Point defects in crystals that contain zinc: maximum shift of a host atom, defect formation energy and outward shift of the neighbours

This table holds maximum shift of a host atom, defect formation energy and outward shift of the neighbours of 11 point defects in crystals that contain zinc. Each value is a PBEsol result from Quantum ESPRESSO.

| crystal | crystal structure | defect | max. shift of a host atom (Å) | defect formation energy (eV) | mean outward shift of neighbours (Å) |
|---|---|---|---|---|---|
| MgZnSi2O6 | R3 | Mg vacancy, cell of 39 atoms | 0.24 | 8.65 | 0.1 |
| MgZnO2 | P3m1 | Zn vacancy (site 1 of 3), cell of 35 atoms | 0.39 | 5.68 | 0.3 |
| MgZn4O5 | Cm | O vacancy (site 1 of 5), cell of 29 atoms | 0.23 | 3.75 | -0.2 |
| ZnCdSeS | R3m | Cd vacancy, cell of 27 atoms | 0.22 | 3.64 | -0.2 |
| MgZnCdO3 | P3m1 | Cd vacancy, cell of 23 atoms | 0.11 | 3.63 | 0.1 |
| Ti3Zn3N | Fd-3m | Ti vacancy, cell of 27 atoms | 0.09 | 3.46 | 0.1 |
| ZnHgSe2 | P3m1 | Zn vacancy (site 3 of 3), cell of 35 atoms | 0.16 | 2.81 | -0.1 |
| NbZn3 | Cu3Au type | Nb vacancy, cell of 31 atoms | 0.07 | 1.54 | -0.1 |
| Zn11Co2 | I-43m | Co-on-Zn antisite (site 1 of 3), cell of 26 atoms | 0.14 | 0.82 | -0.1 |
| MnZn | CsCl type | Mn-on-Zn antisite, cell of 32 atoms | 0.05 | 0.67 | 0.0 |
| Zr3ZnCu2 | Fd-3m | Zn-on-Zr antisite, cell of 24 atoms | 0.08 | 0.13 | 0.0 |

Defect formation energy and maximum shift of a host atom tend to rise together. A higher defect formation energy usually comes with a larger maximum shift of a host atom. Against the trend, the Cd vacancy in MgZnCdO3 has a higher defect formation energy than the Zn vacancy in ZnHgSe2, 3.63 eV against 2.81 eV, and a maximum shift of a host atom that is smaller, 0.11 Å against 0.16 Å. Likewise, the Ti vacancy in Ti3Zn3N does not follow the rule when set against the Co-on-Zn antisite in Zn11Co2. Its defect formation energy is higher (3.46 eV against 0.82 eV), but its maximum shift of a host atom is smaller (0.09 Å against 0.14 Å). Mean maximum shift of a host atom: 0.24 Å for the 4 crystals that contain oxygen, 0.12 Å for the others. Neutral defects only. Exchanged atoms come from or go to the pure elements.